**A table of density and density of states near the Fermi level for crystals of space group Cmcm that contain gallium**

For 7 crystals of space group Cmcm that contain gallium, the density and density of states near the Fermi level were calculated with r2SCAN using VASP 6.6.1, and the results are collected in the following table.

| crystal | density (g/cm³) | DOS within 0.2 eV of the Fermi level (states/eV per atom) |
|---|---|---|
| Li2Ga | 3.064 | 0.21 |
| Al2Ga | 4.219 | 0.37 |
| Ga | 6.407 | 0.32 |
| SrGa3Pd | 6.649 | 0.28 |
| LaGa2Co | 7.157 | 0.91 |
| GaMo | 9.142 | 0.74 |
| GaRe3 | 17.606 | 0.53 |

The density of states near the Fermi level spans from 0.21 states/eV per atom for Li2Ga up to 0.91 states/eV per atom for LaGa2Co. On the whole, a higher density of states near the Fermi level goes with a higher density in this table. For Al2Ga and SrGa3Pd the tendency does not hold. With 0.37 states/eV per atom, the density of states near the Fermi level of Al2Ga is higher than the 0.28 states/eV per atom of SrGa3Pd, yet its density, 4.219 g/cm³, is lower than 6.649 g/cm³.